## Calculation of minimum direct gaps for crystals that contain potassium

This table contains 9 crystals that contain potassium. Their minimum direct gaps were computed in ABINIT 10.8.3 with PBE. The crystal structures had been relaxed with PBEsol before these calculations were made. It should be kept in mind that the mean atomic mass is given by the formula alone.

| crystal | mean atomic mass (u) | minimum direct gap (eV) |
|---|---|---|
| KTaO3 (cubic perovskite) | 53.61 | 2.871 |
| K2TlAgF6 (Fm-3m) | 50.44 | 0.289 |
| KBiF6 (P4_2/mcm) | 45.26 | 3.039 |
| K2TaNbO6 (Fm-3m) | 44.80 | 1.877 |
| KTi2BiO6 (P4/mmm) | 43.98 | 2.281 |
| KNbO3 (cubic perovskite) | 36.00 | 2.231 |
| K3TaO8 (I-42m) | 35.52 | 3.401 |
| KBrO3 (R3m) | 33.40 | 3.577 |
| KF (rock salt) | 29.05 | 6.274 |

Of all entries, KF has the largest minimum direct gap, at 6.274 eV, while K2TlAgF6 has the smallest, at 0.289 eV. A tendency is seen for the mean atomic mass to fall as the minimum direct gap rises: a larger minimum direct gap mostly goes with a lower mean atomic mass. This tendency is not followed by KTaO3 and K2TaNbO6. Although KTaO3 has the larger minimum direct gap (2.871 eV, compared with 1.877 eV for K2TaNbO6), its mean atomic mass of 53.61 u is higher than the 44.80 u of K2TaNbO6.

Whether every one of these crystals can be made cannot be determined from such calculations. Some are known only on paper.